## Calculated mean nearest-neighbour distance and density for crystals that contain mercury

The table holds calculated mean nearest-neighbour distance and density. It covers 10 crystals that contain mercury. The calculations used vdW-DF3-opt2 in Quantum ESPRESSO 7.5. Mean atomic mass comes from the chemical formula alone, not from the calculations.

| crystal | structure | mean atomic mass (u) | mean nearest-neighbour distance (Å) | density (g/cm³) |
|---|---|---|---|---|
| Ag3Hg | Cu3Au type | 131 | 2.953 | 11.948 |
| HgTe | zinc blende | 164 | 2.858 | 7.583 |
| HgCdSe2 | P-4m2 | 118 | 2.669 | 6.634 |
| AlCu5Hg2 | I4/mmm | 93 | 2.573 | 10.895 |
| AlAgHg2Se4 | I-42m | 106 | 2.508 | 6.574 |
| Zn2HgS3 | Imm2 | 71 | 2.367 | 5.517 |
| Cu2HgSnS4 | I-42m | 72 | 2.357 | 5.559 |
| Cu2HgSnS4 | I-4 | 72 | 2.349 | 5.560 |
| Mg4ZnHgO6 | P-3m1 | 38 | 2.145 | 6.143 |
| HgH6C2 | P2_1/c | 26 | 1.218 | 3.974 |

There is a positive tendency. Where the mean nearest-neighbour distance is larger, the density is mostly higher too. An exception: Zn2HgS3 has a larger mean nearest-neighbour distance than Mg4ZnHgO6 (2.367 Å against 2.145 Å). Its density is lower all the same (5.517 g/cm³ against 6.143 g/cm³). Ag3Hg has the highest density in the table, 11.948 g/cm³. HgH6C2 has the lowest density, 3.974 g/cm³.